**Density, volume per atom and band gap in crystals of space group Pc**

Values of density, volume per atom and band gap are given for 10 crystals of space group Pc. All were obtained from PBEsol calculations performed with VASP 6.6.1.

```
crystal    density (g/cm³)  volume per atom (Å³)  band gap (eV)
MgZnPI                3.75                27.386          0.835
ZnSiSbAs              4.99                24.133          0.530
ZrTiO4                5.17                10.862          2.849
AlGaIn2N4             6.11                12.989          0.876
Ti2SiGe3              6.28                15.065          0.000
ZrHfSe4               7.20                22.495          0.257
Nb2AsP                7.41                16.340          0.000
ZrHf3Si4              9.11                16.834          0.000
TaNbAsP               9.67                16.302          0.000
HfWO4                10.94                10.783          0.000
```

The table shows a tendency for the band gap and the density to vary in opposite directions. ZrTiO4 departs from this tendency: its band gap is larger than that of MgZnPI (2.849 eV against 0.835 eV), yet its density is higher (5.17 g/cm³ against 3.75 g/cm³). Among the crystals, the 3 that contain hafnium average 9.08 g/cm³ in density, against 6.20 g/cm³ for the remainder. The density is highest for HfWO4, at 10.94 g/cm³, and lowest for MgZnPI, at 3.75 g/cm³.

Band gaps calculated with PBEsol are usually smaller than measured values.